## Calculated degree of spin polarisation near the Fermi level, density and volume per atom for crystals that contain nickel

The table lists degree of spin polarisation near the Fermi level, density and volume per atom for 6 crystals that contain nickel, all calculated with PBE in GPAW 26.7.0.

| crystal | structure | degree of spin polarisation (%) | density (g/cm³) | volume per atom (Å³) |
|---|---|---|---|---|
| CoNiB | Fmmm | 26.0 | 8.1 | 8.723 |
| NiO | zinc blende | 64.5 | 5.5 | 11.260 |
| NiCu | R-3m | 24.7 | 8.9 | 11.365 |
| Fe2NiCu | P3m1 | 53.1 | 8.3 | 11.710 |
| Co2NiPd | Pmm2 | 72.1 | 9.6 | 12.191 |
| Ni3Pt | Cmmm | 71.2 | 12.5 | 12.282 |

Where the degree of spin polarisation near the Fermi level is higher, the volume per atom tends to be larger as well. CoNiB goes against this: its degree of spin polarisation near the Fermi level is higher than that of NiCu (26.0 % against 24.7 %), yet its volume per atom of 8.723 Å³ is smaller than the 11.365 Å³ of NiCu. Co2NiPd has the highest degree of spin polarisation near the Fermi level, at 72.1 %. NiCu has the lowest, at 24.7 %.

Densities from PBE are usually slightly too low, since its volumes come out slightly too large.